**Debye temperature and volume per atom for a set of crystals of three elements**

We report here the Debye temperature and volume per atom of 13 crystals of three elements. Each value comes from a PBEsol calculation run in the unnamed code.

```
crystal	elastic Debye temperature (K)	volume per atom (Å³)
LaBr2Cl (Pm)	203.47	28.68
NiPdSn4 (P4/mmm)	212.54	21.08
Ga4In3Sb7 (R3m)	218.89	31.18
Zn3TeS2 (P3m1)	292.74	21.96
ZrTiCu (P4/nmm)	329.23	16.80
Lu3YO6 (R3)	397.75	13.62
BeInN (P2_1/c)	415.71	13.15
Si9GeSn2 (P31m)	429.97	22.32
ThAl8Pd4 (I4/mmm)	431.19	16.22
Nb5MnGe2 (P-4m2)	436.30	15.71
AlNi5As (P4/mmm)	488.78	11.75
Ti2NiS4 (C2/m)	510.96	15.27
BSbO4 (I4_1/amd)	721.78	9.10
```

There is a general tendency for the volume per atom to be smaller in crystals whose Debye temperature is higher. Not every pair follows the rule. For Si9GeSn2 the Debye temperature is 429.97 K and for ZrTiCu it is 329.23 K, yet the volume per atom of Si9GeSn2 (22.32 Å³) is larger than that of ZrTiCu (16.80 Å³). Among these crystals, Ga4In3Sb7 has the largest volume per atom (31.18 Å³), while BSbO4 has the smallest (9.10 Å³).